Survey of density and volume per atom across crystals of three elements

The table below lists the density and volume per atom of 14 crystals of three elements, calculated with PET-OMAD-S in UPET. The mean atomic mass given in the table is not a calculated quantity. It follows directly from the chemical formula.

| crystal | structure | mean atomic mass (u) | density (g/cm³) | volume per atom (Å³) |
|---|---|---|---|---|
| Sc3AlN4 | P2_1/m | 27.23 | 4.3 | 10.4 |
| HfMoN2 | C2/m | 75.61 | 11.6 | 10.8 |
| GeSiC2 | P-4m2 | 31.18 | 4.7 | 11.1 |
| W2Si3C5 | R3m | 51.20 | 7.6 | 11.2 |
| GaCuO2 | Pna2_1 | 41.32 | 5.9 | 11.7 |
| TiAlNi2 | Heusler | 48.06 | 6.5 | 12.4 |
| NbWSi4 | Amm2 | 64.85 | 7.7 | 14.0 |
| Si3GeO8 | P3 | 23.74 | 2.4 | 16.3 |
| Nb2AsP | Imm2 | 72.93 | 7.4 | 16.4 |
| Zr3WSi2 | Fmm2 | 85.61 | 8.2 | 17.4 |
| Ge2Sn5C3 | P3m1 | 77.48 | 6.4 | 20.2 |
| Mg4GeSn | P4/mmm | 48.09 | 3.4 | 23.5 |
| ZnPb2Te3 | P-3m1 | 143.76 | 8.1 | 29.5 |
| SrCaGe | Pnma | 66.78 | 3.8 | 29.5 |

On the whole, a higher density is accompanied by a higher mean atomic mass. An exception is TiAlNi2. Its density (6.5 g/cm³) is higher than that of SrCaGe (3.8 g/cm³), yet its mean atomic mass, 48.06 u, is lower than the 66.78 u of SrCaGe. Since the volume per atom of SrCaGe, 29.5 Å³, exceeds that of TiAlNi2, 12.4 Å³, the density of SrCaGe is lower despite its heavier atoms. NbWSi4 and Ge2Sn5C3 likewise do not follow the tendency. NbWSi4 shows the higher density, 7.7 g/cm³ compared with 6.4 g/cm³ for Ge2Sn5C3, but its mean atomic mass, 64.85 u, is lower than the 77.48 u of Ge2Sn5C3. The heavier atoms of Ge2Sn5C3 are offset by the volume they occupy, 20.2 Å³ per atom against 14.0 Å³ for NbWSi4. For this reason Ge2Sn5C3 is the less dense crystal. Although Zr3WSi2 and ZnPb2Te3 are close in density, at 8.2 g/cm³ and 8.1 g/cm³, their mean atomic mass differs markedly, being 85.61 u and 143.76 u respectively.